Sheets that contain sulfur compared by band gap and interlayer binding energy

Using VASP and the PBE+D3(BJ) method, we computed the band gap and interlayer binding energy for 12 sheets that contain sulfur, and the table gathers them in one place.

```
crystal                      form  band gap (eV)  binding energy of the two layers (J/m²)
VS2         turned 180°, S over S          0.000                                    0.383
MoTeS      turned 180°, S over Te          0.000                                    0.382
ZnIn2S4        parallel, S over S          0.000                                    0.331
HfTeS     turned 180°, Te over Hf          0.000                                    0.379
MnS2       turned 180°, S over Mn          0.000                                    0.352
TaTeS      turned 180°, S over Te          0.000                                    0.424
BiSbTe2S  turned 180°, Te over Sb          0.558                                    0.407
SnSeS         parallel, S over Se          0.601                                    0.197
PtSeS         parallel, Se over S          0.896                                    0.283
ZrS2       turned 180°, S over Zr          1.026                                    0.360
InS        turned 180°, S over In          1.415                                    0.282
Ga2SeS     turned 180°, S over Se          1.833                                    0.196
```

No crystal here exceeds TaTeS in interlayer binding energy, which reaches 0.424 J/m², and none falls below Ga2SeS, at 0.196 J/m². On the whole, the interlayer binding energy and the band gap move in opposite directions: where the interlayer binding energy is higher, the band gap is usually smaller. One exception is BiSbTe2S. Its interlayer binding energy of 0.407 J/m² is higher than the 0.331 J/m² of ZnIn2S4, but its band gap, at 0.558 eV, is larger than that of ZnIn2S4, at 0.000 eV. The crystals SnSeS and Ga2SeS have nearly the same interlayer binding energy, 0.197 J/m² and 0.196 J/m², yet their band gap differs clearly: 0.601 eV against 1.833 eV.